The table holds elastic constant C11, elastic constant C13 and minimum optical phonon frequency for 6 crystals of space group R-3m. The values come from SevenNet-0 calculations run in SevenNet.

| crystal | C11 (GPa) | C13 (GPa) | min. optical phonon at Γ (cm⁻¹) |
|---|---|---|---|
| NaBiO2 | 122.26 | 33.60 | 30.26 |
| Co3RuSi8 | 172.52 | 156.23 | 57.70 |
| AlCuO2 | 251.98 | 90.39 | −118.93 |
| CuMo3 | 289.26 | 173.24 | 47.45 |
| Zr4HfC2O3 | 305.18 | 149.51 | 34.82 |
| Zr4C3O | 377.46 | 157.62 | 92.96 |

Crystals with a higher elastic constant C13 mostly have a higher minimum optical phonon frequency as well. Compare AlCuO2 with NaBiO2: elastic constant C13 90.39 GPa against 33.60 GPa, minimum optical phonon frequency −118.93 cm⁻¹ against 30.26 cm⁻¹. The elastic constant C13 of AlCuO2 is higher, yet its minimum optical phonon frequency is lower. Of all entries, Zr4C3O has the highest minimum optical phonon frequency, at 92.96 cm⁻¹, and AlCuO2 the lowest, at −118.93 cm⁻¹. The table reports imaginary phonon frequencies as negative values. If one occurs, the structure is not stable in the form considered.